### The net spin moment per atom and density of states near the Fermi level of crystals that contain manganese from calculation

The table below collects the net spin moment per atom and density of states near the Fermi level of 9 crystals that contain manganese, all of which were calculated at the PW91 level with FLEUR. Before these calculations, all structures were relaxed using PBEsol.

| crystal | net moment per atom (μB) | DOS within 0.2 eV of the Fermi level (states/eV per atom) |
|---|---|---|
| MnAl2FeSn2 (P-4m2) | 0.372 | 0.68 |
| Mn2GaNiN (P4/mmm) | 0.651 | 0.56 |
| Mn3GaC (Pm-3m) | 0.771 | 0.71 |
| MnGaAgPt (F-43m) | 0.986 | 0.45 |
| MnCoNi3Pt3 (P4mm) | 1.004 | 1.18 |
| MnAg3 (Cmmm) | 1.011 | 0.47 |
| MnAu3 (Cmmm) | 1.064 | 0.43 |
| MnFeCo (Fmm2) | 1.694 | 1.54 |
| Mn2TeS (P3m1) | 2.393 | 0.66 |

MnAu3 has the lowest density of states near the Fermi level in the table, 0.43 states/eV per atom, whereas that of MnFeCo, 1.54 states/eV per atom, is the highest. The densities of states near the Fermi level do not follow the net spin moments per atom in any recognisable way across these crystals.